I ran MACE-MPA-0 calculations in MACE for 13 crystals that contain magnesium, and the table gives their elastic constant C44 and transverse speed of sound.

| crystal | C44 (GPa) | transverse speed of sound (km/s) |
|---|---|---|
| MgAlGa3CdO8 (R3m) | 58.04 | 3.50 |
| MgZnO2 (P-4m2) | 70.34 | 3.26 |
| Y3MgO (Pm-3m) | 52.69 | 3.06 |
| PrMg3 (Fm-3m) | 35.10 | 2.74 |
| MgCdO2 (P3m1) | 23.67 | 2.50 |
| SrMgTe2 (R-3m) | 23.54 | 2.05 |
| Mg4InSb (R-3m) | 14.68 | 2.04 |
| MgSnTe2 (P4/mmm) | 16.12 | 1.93 |
| BaSrMg4Bi4 (P-3m1) | 24.00 | 1.89 |
| MgCdSe2 (P-3m1) | 12.90 | 1.88 |
| Mg6Te5Se (P3m1) | 10.46 | 1.87 |
| BaMg2Bi2 (P-3m1) | 23.59 | 1.85 |
| MgCdTe2 (I-42d) | 17.30 | 1.61 |

Where the elastic constant C44 is higher, the transverse speed of sound is mostly higher too. An exception to this is BaMg2Bi2. Its elastic constant C44 (23.59 GPa) is higher than that of Mg4InSb (14.68 GPa), yet its transverse speed of sound (1.85 km/s) is lower than the 2.04 km/s of Mg4InSb. The elastic constant C44 is highest for MgZnO2 (70.34 GPa) and lowest for Mg6Te5Se (10.46 GPa).